Crystals of space group P-4m2 that contain gold and their calculated lattice parameter a, density and formation energy

We take 11 crystals of space group P-4m2 that contain gold and compare their lattice parameter a, density and formation energy, calculated with PET-OMat-S using UPET. The mean atomic mass column comes from the formula alone, not from the calculations.

```
crystal      a (Å)  mean atomic mass (u)  density (g/cm³)  formation energy (eV/atom)
LiAuPbN2    3.9261                 87.82              9.4                       0.705
Mn2CuAuAs2  3.6337                 86.71              8.8                       0.024
Co2CuAuAs2  3.4824                 88.04             10.0                       0.153
Zn3Ni3AuPt  3.7642                 95.53             11.9                      -0.221
Sm2AgAuSb4  4.3962                136.58              9.0                      -0.682
Cu7Ag2Au3   3.8201                104.29             12.0                      -0.009
InAuP2      4.4337                 93.43              6.7                       0.048
Fe2CuAuAs2  3.5188                 87.01              9.5                       0.193
La2AgAuSb4  4.4579                133.71              8.3                      -0.762
Y2AgAuSb4   4.3891                121.21              8.2                      -0.645
Ca2AgAuSb4  4.5057                109.00              7.1                      -0.509
```

Looking at lattice parameter a, the range runs from 3.4824 Å for Co2CuAuAs2 up to 4.5057 Å for Ca2AgAuSb4. As the lattice parameter a goes up, the density mostly goes down.

Take Cu7Ag2Au3 and Fe2CuAuAs2: the lattice parameter a is larger for Cu7Ag2Au3 (3.8201 Å against 3.5188 Å), but the density is higher (12.0 g/cm³ against 9.5 g/cm³). Sm2AgAuSb4 and InAuP2 match in lattice parameter a, 4.3962 Å to 4.4337 Å, yet differ clearly in density, 9.0 g/cm³ to 6.7 g/cm³. For the 3 crystals that contain arsenic, the mean lattice parameter a comes to 3.5450 Å. The others average 4.2116 Å.

Calculations of this kind cannot show whether each of these crystals can be made, and some of them exist only on paper.